Crystals of space group Pmm2 that contain platinum: density, net spin moment per atom and formation energy

Below are 7 crystals of space group Pmm2 that contain platinum with their density, net spin moment per atom and formation energy. Each value was computed in Quantum ESPRESSO 7.5 at the PBE level.

```
crystal      density (g/cm³)  net moment per atom (μB)  formation energy (eV/atom)
Ni2PdPt                13.03                      0.58                      -0.015
CoNiPt2                15.59                      0.83                      -0.058
Fe2Co2Ni3Pt            10.54                      1.42                      -0.106
Fe2CoPt                11.91                      1.96                      -0.123
MnCoPdPt               12.21                      1.59                      -0.137
FeNiPdPt               12.64                      1.15                      -0.139
Fe3CoNi5Pt3            12.22                      1.27                      -0.162
```

In most cases, where the net spin moment per atom is larger, the density is lower. Not all pairs follow the trend. CoNiPt2 has a larger net spin moment per atom than Ni2PdPt (0.83 μB vs. 0.58 μB). Its density is higher, though: 15.59 g/cm³ vs. 13.03 g/cm³. The density is highest for CoNiPt2 and lowest for Fe2Co2Ni3Pt. The two values are 15.59 g/cm³ and 10.54 g/cm³.